Minimum direct gaps of crystals of space group P-3m1 that contain bismuth

This page collects calculated minimum direct gaps for 6 crystals of space group P-3m1 that contain bismuth. The calculations used PBEsol in FLEUR MaX-R8.1. Before these calculations, all structures had been relaxed with PBE. The mean atomic mass follows directly from each formula.

| crystal | minimum direct gap (eV) | mean atomic mass (u) |
|---|---|---|
| SrMg2Bi2 | 0.364 | 110.8 |
| CaMg2Bi2 | 0.384 | 101.3 |
| LaAl2BiO6 | 2.413 | 49.8 |
| LaLu2BiO6 | 1.787 | 79.4 |
| Na3Bi2PS6 | 0.593 | 59.2 |
| ScBi3O6 | 1.355 | 76.8 |

The largest minimum direct gap in the table belongs to LaAl2BiO6, at 2.413 eV. The smallest belongs to SrMg2Bi2, at 0.364 eV. In this table, the mean atomic mass tends to drop as the minimum direct gap rises.

An example against the trend: LaLu2BiO6 has a minimum direct gap of 1.787 eV, Na3Bi2PS6 one of 0.593 eV. The mean atomic mass of LaLu2BiO6 is 79.4 u, which is higher than 59.2 u for Na3Bi2PS6. The mean minimum direct gap is 1.852 eV for the 3 crystals that contain oxygen. It is 0.447 eV for all other entries.